Crystals that contain tin: density and volume per atom

Below are 11 crystals that contain tin. Their density and volume per atom were calculated using r2SCAN as implemented in VASP 6.6.1. Note on the columns: the mean atomic mass is taken from the formula, not calculated.

```
crystal           structure  mean atomic mass (u)  density (g/cm³)  volume per atom (Å³)
Au2SnBi2Sb             Pmm2                   175            10.62                  27.4
Sn3Pb                 I-42d                   141             8.07                  29.0
Cr6GeSn               P-3m1                    63             8.01                  13.0
RuSn2                rutile                   113             7.85                  23.9
Ag2HgSnTe4             Pmm2                   131             6.36                  34.1
Ge7Sn5                   C2                    92             6.09                  25.1
MgZnSn2O4              Cmmm                    49             5.92                  13.7
ZnSn4Se5             I4/mmm                    94             5.78                  26.8
Cd2Cu2Ag2GeSnSe8         C2                    87             5.67                  25.5
Si3Sn                  Pmma                    51             3.64                  23.1
ZrSnTeS3                 P1                    72             3.64                  33.0
```

The mean atomic mass generally follows the volume per atom: where one is larger, the other is usually higher. Compare ZrSnTeS3 and RuSn2: 33.0 Å³ against 23.9 Å³ for the volume per atom, but 72 u against 113 u for the mean atomic mass, so the mean atomic mass of ZrSnTeS3 is lower despite its larger volume per atom.